Table of density and mean nearest-neighbour distance for crystals of space group P-43m that contain tellurium

The table below lists the density and mean nearest-neighbour distance of 8 crystals of space group P-43m that contain tellurium, all of which I calculated with SevenNet-0+D3(BJ) in SevenNet 0.13.0.

| crystal | density (g/cm³) | mean nearest-neighbour distance (Å) |
|---|---|---|
| Hg4Te3Se | 7.7 | 2.7582 |
| VCu3Te4 | 6.5 | 2.5384 |
| Zn3BeTe4 | 5.6 | 2.5051 |
| SrLi3GaTe4 | 4.1 | 2.7649 |
| SrLi3InTe4 | 4.1 | 2.8578 |
| SrLi3AlTe4 | 3.9 | 2.7489 |
| Rb3KNa4Te4 | 3.1 | 3.3871 |
| RbK3Na4Te4 | 2.9 | 3.3384 |

The mean nearest-neighbour distance ranges from 2.5051 Å for Zn3BeTe4 to 3.3871 Å for Rb3KNa4Te4. There is a rough trend in the table. The crystals with a higher density usually have a smaller mean nearest-neighbour distance. I noticed at least one case that does not fit. With 7.7 g/cm³, the density of Hg4Te3Se is higher than the 5.6 g/cm³ of Zn3BeTe4, but the mean nearest-neighbour distance of Hg4Te3Se is larger, at 2.7582 Å against 2.5051 Å. I also looked at the series SrLi3AlTe4 2.7489 Å, SrLi3GaTe4 2.7649 Å, SrLi3InTe4 2.8578 Å. Here a single element is replaced by the next one down its group, and each replacement raises the mean nearest-neighbour distance.